The 9 point defects in crystals that contain titanium in the table below were treated with MACE-MPA-0+D3(BJ) in MACE 0.3.16, and their calculated defect formation energy, outward shift of the neighbours and maximum shift of a host atom are listed.

| crystal | crystal structure | defect | defect formation energy (eV) | mean outward shift of neighbours (Å) | max. shift of a host atom (Å) |
|---|---|---|---|---|---|
| BaTiO3 | Amm2 | Ti vacancy, cell of 29 atoms | 13.812 | 0.186 | 0.3 |
| BaSr2Ti3O9 | P-3m1 | O vacancy (site 1 of 2), cell of 29 atoms | 5.291 | 0.142 | 0.2 |
| Ti2SO | Imm2 | O vacancy, cell of 31 atoms | 5.065 | 0.171 | 0.3 |
| ZrTiPb2O6 | P4mm | O vacancy (next to 2 Ti), cell of 29 atoms | 4.830 | 0.133 | 0.2 |
| TiTaGaO6 | P4_2nm | Ga-on-Ti antisite, cell of 36 atoms | 4.755 | 0.024 | 0.0 |
| Mg2TiGeO6 | R3 | Ge-on-Ti antisite, cell of 40 atoms | 3.699 | -0.038 | 0.0 |
| TiSnS4 | Imma | Sn-on-Ti antisite, cell of 36 atoms | 2.478 | 0.115 | 0.1 |
| ZrHfTi2S8 | P2/m | Hf-on-Ti antisite (site 1 of 2), cell of 24 atoms | -0.877 | 0.073 | 0.1 |
| ZrHfTi2O8 | Pm | Hf-on-Ti antisite (site 1 of 2), cell of 24 atoms | -1.215 | 0.078 | 0.4 |

The highest defect formation energy in the table is that of the Ti vacancy in BaTiO3 (13.812 eV), and the lowest is that of the Hf-on-Ti antisite in ZrHfTi2O8 (-1.215 eV). Broadly speaking, the outward shift of the neighbours follows the defect formation energy: where one is higher, the other is usually larger. The comparison of the Ge-on-Ti antisite in Mg2TiGeO6 with the Hf-on-Ti antisite in ZrHfTi2O8 runs counter to this trend. Although the Ge-on-Ti antisite in Mg2TiGeO6 has the higher defect formation energy of the two (3.699 eV against -1.215 eV), its outward shift of the neighbours is smaller (-0.038 Å against 0.078 Å). A similar defect formation energy does not imply a similar outward shift of the neighbours: the O vacancy in ZrTiPb2O6 and the Ga-on-Ti antisite in TiTaGaO6, at 4.830 eV and 4.755 eV, have outward shifts of the neighbours of 0.133 Å and 0.024 Å respectively. The 3 crystals that contain zirconium have a mean defect formation energy of 0.913 eV, compared with 5.850 eV for the remainder.

Only neutral defects are considered, and atoms are taken from or returned to the pure elements.